The following table gives the volume per atom, maximum zone-centre phonon frequency without LO shift and minimum optical phonon frequency of 8 crystals with the Heusler structure that contain tin, as calculated in VASP with PBEsol.

| crystal | volume per atom (Å³) | max. phonon at Γ, no LO shift (cm⁻¹) | min. optical phonon at Γ (cm⁻¹) |
|---|---|---|---|
| ZnAg2Sn | 18.25 | 119.05 | 77.54 |
| Li2CdSn | 18.09 | 310.84 | 81.78 |
| LiGa2Sn | 20.00 | 199.31 | 94.75 |
| ZrNi2Sn | 15.11 | 194.18 | 105.86 |
| TiNi2Sn | 13.76 | 216.90 | 117.06 |
| HfNi2Sn | 14.85 | 177.79 | 117.95 |
| Ni2AgSn | 14.10 | 209.75 | 150.62 |
| Co2NiSn | 12.48 | 248.73 | 162.04 |

At the upper end of the volume per atom values is LiGa2Sn, with 20.00 Å³. At the lower end is Co2NiSn, with 12.48 Å³. The volume per atom and the minimum optical phonon frequency mostly move in opposite directions. A crystal with a larger volume per atom usually has a lower minimum optical phonon frequency. Compare LiGa2Sn and ZnAg2Sn: the volume per atom is larger for LiGa2Sn (20.00 Å³ as opposed to 18.25 Å³), yet the minimum optical phonon frequency of LiGa2Sn is higher, at 94.75 cm⁻¹ against 77.54 cm⁻¹. The series TiNi2Sn 13.76 Å³, ZrNi2Sn 15.11 Å³, HfNi2Sn 14.85 Å³ replaces one element by the next one down its group. The volume per atom does not change in a single direction along it. Averaged over the 5 crystals that contain nickel, the volume per atom is 14.06 Å³, compared with 18.78 Å³ for the rest.